**Films that contain zinc compared by surface energy and ionisation energy**

Here we look at 11 films that contain zinc. For each one, the surface energy and ionisation energy were computed with LDA, using GPAW 26.7.0, and the results are collected in the table.

| crystal | crystal structure | film | surface energy (J/m²) | ionisation energy (eV) |
|---|---|---|---|---|
| ZnHg4Te5(100) | Imm2 | 4.5 Å | 0.25 | 5.2 |
| Zn2AsBr(11-20) | R3m | 8.1 Å | 0.32 | 5.5 |
| Zn2TeSe(11-20) | P3m1 | 4.1 Å | 0.35 | 6.0 |
| Zn2CdSe3(11-20) | P3m1 | 8.1 Å | 0.44 | 5.9 |
| ZnSe(110) | zinc blende | 7.9 Å | 0.52 | 5.8 |
| Zn4SeS3(11-20) | P3m1 | 5.7 Å | 0.59 | 6.3 |
| ZnS(10-10) | wurtzite | 16.2 Å | 0.60 | 6.1 |
| ZnSnSb2(110) | I-42d | 8.8 Å | 0.63 | 4.7 |
| ZnCdSb3I(010) | Cc | 10.0 Å | 0.65 | 4.9 |
| MgZnF4(100) | Cmmm | 6.5 Å | 0.66 | 9.5 |
| MgZn2O3(100) | C2/m | 13.4 Å | 2.07 | 4.9 |

Of all the crystals listed, MgZn2O3(100) has the highest surface energy and ZnHg4Te5(100) the lowest surface energy, with 2.07 J/m² and 0.25 J/m². Knowing the surface energy of a crystal in this table tells you little about its ionisation energy. Compare ZnCdSb3I(010) and MgZnF4(100). Their surface energy is almost identical (0.65 J/m² and 0.66 J/m²), while their ionisation energy differs clearly (4.9 eV and 9.5 eV).